**Calculated band gap, electron affinity and ionisation energy for films that contain selenium**

Below are 7 films that contain selenium. For each, the band gap, electron affinity and ionisation energy are given. The values come from PBEsol calculations in GPAW. The crystal structures were relaxed beforehand with a different method, PBE.

| crystal | crystal structure | film | band gap (eV) | electron affinity (eV) | ionisation energy (eV) |
|---|---|---|---|---|---|
| Bi2SeO2(101) | I4/mmm | 3.7 Å | 1.557 | 3.39 | 4.94 |
| MgCd3Te2Se2(11-20) | P3m1 | 6.8 Å | 1.807 | 3.84 | 5.65 |
| Cd3SeS2(11-20) | P3m1 | 6.4 Å | 1.661 | 4.21 | 5.87 |
| CuSbSe2(010) | Pnma | 10.1 Å | 0.497 | 4.28 | 4.78 |
| Cd2Hg2SeS3(11-20) | P3m1 | 10.7 Å | 1.204 | 4.44 | 5.64 |
| GaPSe4(100) | I-4 | 12.0 Å | 1.275 | 4.58 | 5.86 |
| HfSiSe(100) | P4/nmm | 7.1 Å | 0.201 | 4.75 | 4.95 |

As a rule, the electron affinity is smaller where the band gap is larger. The rule is not strict. Compare GaPSe4(100) and CuSbSe2(010). The band gap of GaPSe4(100) is larger: 1.275 eV against 0.497 eV. But its electron affinity is larger: 4.58 eV against 4.28 eV.